Table of change in volume per atom and maximum gap near the Fermi level for point defects in crystals that contain silicon

I ran PBE calculations in the unnamed plane-wave code for 17 point defects in crystals that contain silicon, and the table gives their change in volume per atom and maximum gap near the Fermi level.

| crystal | crystal structure | defect | change in volume (%) | max. gap near the Fermi level (eV) |
|---|---|---|---|---|
| SiGeO4 | P2_1/c | 16.7% Sb | 5.791 | 1.643 |
| Ge2SiN4 | Pm | 25% Sb | 4.652 | 1.482 |
| Si3GeO8 | C2/m | 6.25% F | 3.787 | 2.350 |
| SnSiO4 | Cmmm | 25% Ga | 3.530 | 1.741 |
| Zn2SiSnO6 | R3 | In-doped, cell of 40 atoms | 3.332 | 1.828 |
| SiGe | zinc blende | Bi-doped, cell of 32 atoms | 2.098 | 0.304 |
| Zn2SiGeAs4 | I-4 | In-doped, cell of 32 atoms | 1.980 | 0.225 |
| Si3Ge3N8 | Cc | O-doped, cell of 28 atoms | 1.597 | 2.161 |
| Si4SnC5 | R3m | Sb-doped, cell of 70 atoms | 1.298 | 0.965 |
| Si2GeN4 | Imma | O-doped, cell of 28 atoms | 1.123 | 1.741 |
| SiO2 | C2 | Sb-doped, cell of 24 atoms | 0.725 | 2.980 |
| Si7Ge | P-43m | 12.5% Ga | 0.036 | 0.384 |
| ZrHfSi2O8 | I-4m2 | Nb-doped, cell of 48 atoms | −0.159 | 3.215 |
| SiC | P3m1 | 2.86% P | −0.355 | 1.680 |
| Y2Si2O7 | C2/m | In-doped, cell of 44 atoms | −0.927 | 4.134 |
| ZrHfSiGeO8 | I-4 | V-doped, cell of 48 atoms | −1.666 | 0.845 |
| ZrSi2N4 | Pm | 6.25% O | −1.750 | 1.140 |

I see no clear connection between the maximum gap near the Fermi level and the change in volume per atom of these crystals.